**Mean nearest-neighbour distance and density of crystals that contain selenium: calculated values**

Calculations with PBEsol in VASP gave the mean nearest-neighbour distance and density of 9 crystals that contain selenium, which the table reports. The mean atomic mass requires no calculation. It is fixed by the formula.

```
crystal	structure	mean nearest-neighbour distance (Å)	mean atomic mass (u)	density (g/cm³)
Mg2Mn3AlSe8	R-3m	2.543	62.3	4.73
Zn3Cd2SeS4	R3m	2.385	62.8	4.75
ZnSe	R3m	2.441	72.2	5.35
GaAgSe2	Cm	2.438	83.9	5.59
ZnCu2GeSe4	I-4	2.389	72.6	5.62
ZrSeO	half-Heusler	2.567	62.1	5.94
ZnSe	rock salt	2.638	72.2	6.53
Hf4Se3S5	Cm	2.558	92.6	6.68
Rb2Pt3Se2S2	Fmm2	2.641	108.7	7.01
```

Ordering the crystals by density shows that the mean nearest-neighbour distance is generally larger where the density is higher. ZnCu2GeSe4 and Mg2Mn3AlSe8 depart from this tendency. The density of ZnCu2GeSe4 is higher (5.62 g/cm³ against 4.73 g/cm³), but its mean nearest-neighbour distance is smaller (2.389 Å against 2.543 Å).